# Calculated formation energy and mean nearest-neighbour distance of crystals of space group I4/mmm

Listed below are the formation energy and mean nearest-neighbour distance of 14 crystals of space group I4/mmm. All values were obtained from calculations with LDA in SIESTA 5.4.2.

| crystal | formation energy (eV/atom) | mean nearest-neighbour distance (Å) |
|---|---|---|
| TaCr2W2 | 0.06 | 2.60 |
| Ag2PdH4 | 0.01 | 1.84 |
| LiAu8 | -0.16 | 2.80 |
| Zn4NiCu3 | -0.17 | 2.50 |
| Na2Mg5Sn3 | -0.21 | 2.96 |
| V3Pd2 | -0.23 | 2.53 |
| CoSi2 | -0.24 | 2.31 |
| Rb2Mg5Sn3 | -0.28 | 3.07 |
| Ge3SeS2 | -0.37 | 2.66 |
| Zn2Sn3S5 | -0.55 | 2.51 |
| W2S5O | -0.60 | 2.15 |
| AlSe | -0.64 | 2.49 |
| Mg3Zn2S5 | -1.26 | 2.53 |
| NaBrF | -2.08 | 2.26 |

- In this set of crystals, the formation energy shows no clear dependence on the mean nearest-neighbour distance.
- Zn4NiCu3 and Mg3Zn2S5 have nearly the same mean nearest-neighbour distance (2.50 Å and 2.53 Å), but clearly different values of the formation energy (-0.17 eV/atom and -1.26 eV/atom).
- The mean nearest-neighbour distance ranges from 1.84 Å for Ag2PdH4 to 3.07 Å for Rb2Mg5Sn3.